The formation energy and lattice parameter c of crystals of the NiAs type

Collected here are the formation energy and lattice parameter c of 14 crystals of the NiAs type, as obtained from PBEsol calculations in VASP.

```
crystal  formation energy (eV/atom)   c (Å)
NbCu                           0.60  4.6591
BN                             0.31  4.0043
CoCu                           0.15  8.3275
SbTe                           0.06  8.4422
CoPt                          -0.01  8.4342
GaAs                          -0.01  6.3589
MgBi                          -0.11  6.1385
TcN                           -0.12  5.6559
FeSe                          -0.14  4.8891
BiSe                          -0.16  8.3374
AlRh                          -0.73  7.8441
ZrTe                          -0.94  7.8642
GdAs                          -1.38  7.1193
ScSe                          -1.68  6.6353
```

Here, lattice parameter c and formation energy vary without any clear connection between them. Among these crystals, the highest formation energy belongs to NbCu (0.60 eV/atom) and the lowest formation energy to ScSe (-1.68 eV/atom).